### Table of change in volume per atom and distance to the site's neighbours for point defects in crystals that contain nitrogen

We calculate the change in volume per atom and distance to the site's neighbours of 16 point defects in crystals that contain nitrogen with PET-OMAD-S, using UPET 0.3.1, and collect the results in the table below.

```
crystal    crystal structure                                               defect  change in volume (%)  mean distance to neighbours (Å)
YScAlN3                 P3m1                                             16.7% Se                 10.80                           2.7340
Zr4CN3                  R-3m                                              16.7% S                  5.51                           2.6445
YInN2                  P-3m1                                              16.7% O                  1.70                           2.4543
Al4B3As6N                 Cm                           Si-doped, cell of 42 atoms                  2.31                           2.3881
CaN2                  I4/mmm                           Ta-doped, cell of 24 atoms                 -0.37                           2.3673
TaNO                  P2_1/c                                              4.17% P                  1.54                           2.3590
NbN                  WC type  5.56% Sn, +0.75% biaxial strain in the (0001) plane                  0.87                           2.3583
Y2Sc4InN7               I4mm                                             12.5% Sn                  1.02                           2.3278
Sc3InN4                 C2/m                           Sn-doped, cell of 48 atoms                 -0.19                           2.2340
YSc5N6                 P-3m1                           Zr-doped, cell of 36 atoms                  0.27                           2.2315
HfTiN2                P4/mmm                                              12.5% W                 -0.95                           2.1744
Ta3CN2                 P-6m2                            V-doped, cell of 24 atoms                 -1.52                           2.1642
TaNbVN3                 P3m1                            C-doped, cell of 24 atoms                  0.38                           2.1491
TiN                rock salt                                             6.25% Nb                  0.86                           2.1489
MoN                  WC type                            V-doped, cell of 36 atoms                 -0.83                           2.1141
MgMoN2              P6_3/mmc                            V-doped, cell of 32 atoms                 -0.71                           2.0725
```

The table places YScAlN3 with 16.7% Se at one end of the change in volume per atom range, with 10.80 %, and V-doped Ta3CN2 at the other, with -1.52 %. As a rule, where the distance to the site's neighbours is larger, the change in volume per atom is larger too. Compare Ta-doped CaN2 with TiN with 6.25% Nb: Ta-doped CaN2 has the larger distance to the site's neighbours, 2.3673 Å against 2.1489 Å, while its change in volume per atom of -0.37 % is smaller than the 0.86 % of TiN with 6.25% Nb. Averaging the change in volume per atom gives 3.45 % over the 4 crystals that contain yttrium and 0.57 % over the others.